**Calculated distance to the site's neighbours, change in volume per atom and substitution energy of tin-doped crystals**

The distance to the site's neighbours, change in volume per atom and substitution energy shown below were computed for 13 tin-doped crystals using PBEsol in VASP.

\begin{tabular}{lrrrrr}
\hline
crystal & crystal structure & defect & mean distance to neighbours (Å) & change in volume (\%) & substitution energy (eV) \\
\hline
HfTi3N4 & R-3m & Sn-doped, cell of 32 atoms & 2.1574 & 2.189 & 6.85 \\
Zr2HfCN2 & P3m1 & Sn-doped, cell of 24 atoms & 2.3546 & 2.008 & 6.07 \\
Al2GaInO6 & P-3m1 & Sn-doped, cell of 40 atoms & 2.0298 & 3.695 & 5.85 \\
ZrSiS & P4/nmm & Sn-doped, −2.4\% biaxial strain in the (001) plane, cell of 24 atoms & 2.8106 & 1.458 & 5.14 \\
AlIn2N3 & P3m1 & Sn-doped, cell of 36 atoms & 2.1835 & 2.361 & 2.84 \\
Ga4AsP3 & R3m & Sn-doped, cell of 32 atoms & 2.5488 & 2.355 & 2.01 \\
Al2Ni & CdI2 type & Sn-doped, cell of 27 atoms & 2.5707 & 2.438 & 0.86 \\
NiSiAs & half-Heusler & Sn-doped, cell of 24 atoms & 2.5776 & 2.942 & 0.40 \\
SrPd2As2 & I4/mmm & Sn-doped, cell of 25 atoms & 2.6905 & 2.015 & 0.14 \\
AlBSb2 & P3m1 & Sn-doped, cell of 36 atoms & 2.4438 & -0.662 & -0.24 \\
BaMg2Tl & Heusler & Sn-doped, cell of 32 atoms & 3.3300 & -0.372 & -0.33 \\
La2GaIn & P4/mmm & Sn-doped, cell of 32 atoms & 3.2976 & 0.928 & -0.34 \\
MoPb2 & P6\_422 & Sn-doped, cell of 27 atoms & 3.2239 & -0.581 & -0.77 \\
\hline
\end{tabular}

In terms of distance to the site's neighbours, the table spans from Sn-doped Al2GaInO6, at 2.0298 Å, up to Sn-doped BaMg2Tl, at 3.3300 Å. The distance to the site's neighbours and the substitution energy broadly move in opposite directions: where the distance to the site's neighbours is larger, the substitution energy is usually lower. Not every pair follows this pattern. Although Sn-doped ZrSiS has a larger distance to the site's neighbours than Sn-doped AlBSb2, 2.8106 Å versus 2.4438 Å, its substitution energy of 5.14 eV is higher than that of Sn-doped AlBSb2, which is −0.24 eV. Although the distance to the site's neighbours of Sn-doped HfTi3N4 (2.1574 Å) is close to that of Sn-doped AlIn2N3 (2.1835 Å), the substitution energy is quite different: 6.85 eV for Sn-doped HfTi3N4 against 2.84 eV for Sn-doped AlIn2N3. The defect energies are for neutral defects, with atoms exchanged with the pure elements.